The table lists the mean nearest-neighbour distance and elastic constant C13 of 9 crystals of space group I-4 that contain selenium, calculated with PET-OMat-S+D3(BJ) in UPET.

<table>
<tr><th>crystal</th><th>mean nearest-neighbour distance (Å)</th><th>C13 (GPa)</th></tr>
<tr><td>Al4SeC2S</td><td>2.074</td><td>87</td></tr>
<tr><td>Ga4SeC2S</td><td>2.104</td><td>75</td></tr>
<tr><td>In4SeC2S</td><td>2.304</td><td>61</td></tr>
<tr><td>TiCu2PbSe4</td><td>2.472</td><td>52</td></tr>
<tr><td>Cu2SiPbSe4</td><td>2.421</td><td>49</td></tr>
<tr><td>Cu2SnPbSe4</td><td>2.503</td><td>43</td></tr>
<tr><td>Cd5Te4Se</td><td>2.742</td><td>37</td></tr>
<tr><td>ZnAl2Se4</td><td>2.414</td><td>34</td></tr>
<tr><td>ZnAlInSe4</td><td>2.450</td><td>28</td></tr>
</table>

A larger mean nearest-neighbour distance generally goes with a lower elastic constant C13. Compare TiCu2PbSe4 with ZnAl2Se4: the mean nearest-neighbour distance is 2.472 Å and 2.414 Å, so TiCu2PbSe4 has the larger mean nearest-neighbour distance. The elastic constant C13 of TiCu2PbSe4 (52 GPa) is nevertheless higher than that of ZnAl2Se4 (34 GPa). Mean elastic constant C13: 74 GPa for the 3 crystals that contain sulfur, 40 GPa for the rest. Highest value of elastic constant C13: Al4SeC2S, 87 GPa. Lowest value: ZnAlInSe4, 28 GPa.